# Computed longitudinal speed of sound and maximum zone-centre phonon frequency without LO shift of crystals of space group I-4m2 that contain silver

We report the longitudinal speed of sound and maximum zone-centre phonon frequency without LO shift of 9 crystals of space group I-4m2 that contain silver. Each value was calculated with PET-OMat-S, as implemented in UPET. Some of these crystals exist only on paper, and calculations of this kind cannot show whether all of them can be made.

```
crystal,longitudinal speed of sound (km/s),"max. phonon at Γ, no LO shift (cm⁻¹)"
YCoAgB2,5.901,644
TbCoAgB2,5.272,641
GdCoAgB2,5.127,632
Al2AgAsSe2,4.430,381
TiAl2Ag,5.340,302
Sc2AgAsSe2,3.671,265
TiCu2Ag,4.539,243
TiGa2Ag,4.028,227
In2AgAsSe2,3.548,207
```

Of the crystals in the table, YCoAgB2 has the highest maximum zone-centre phonon frequency without LO shift (644 cm⁻¹) and In2AgAsSe2 the lowest maximum zone-centre phonon frequency without LO shift (207 cm⁻¹). The longitudinal speed of sound mostly increases together with the maximum zone-centre phonon frequency without LO shift.

The trend does not hold for GdCoAgB2 and TiAl2Ag. Although the maximum zone-centre phonon frequency without LO shift of GdCoAgB2 is higher (632 cm⁻¹ compared with 302 cm⁻¹), its longitudinal speed of sound is lower, at 5.127 km/s against 5.340 km/s. The mean maximum zone-centre phonon frequency without LO shift is 639 cm⁻¹ among the 3 crystals that contain boron and 271 cm⁻¹ among the rest.